**Crystals of space group Amm2: mean nearest-neighbour distance, density and formation energy**

Calculations with the unnamed plane-wave code at the PBEsol level have now been completed for 9 crystals of space group Amm2, and the table gives their mean nearest-neighbour distance, density and formation energy. The column of mean atomic masses follows from each formula and needs no calculation.

```
crystal	mean nearest-neighbour distance (Å)	mean atomic mass (u)	density (g/cm³)	formation energy (eV/atom)
GaIn3As4	2.55	89.2	5.53	-0.21
Al2Ga2SbN3	2.00	44.6	4.79	-0.31
Ba4Co2Cu4Se3SO4	2.31	69.7	6.72	-1.32
K2TaVO6	2.00	40.6	5.49	-2.52
Nb2WCN2	2.19	68.3	10.70	-0.77
Ni3Pd2PtSi3	2.34	74.3	9.98	-0.70
Al2In2BiP3	2.47	73.2	4.79	-0.18
LiGaS2	2.33	35.2	3.13	-0.95
Fe3NiSi2	2.35	47.1	7.37	-0.35
```

Close in mean nearest-neighbour distance, at 2.31 Å and 2.33 Å, Ba4Co2Cu4Se3SO4 and LiGaS2 still lie well apart in mean atomic mass, with 69.7 u and 35.2 u. Looking across the table, mean nearest-neighbour distance and mean atomic mass tend to rise together, although the trend is not strict. The trend does not hold for LiGaS2 and Al2Ga2SbN3. Although LiGaS2 has the larger mean nearest-neighbour distance (2.33 Å against 2.00 Å), its mean atomic mass is lower: 35.2 u against 44.6 u.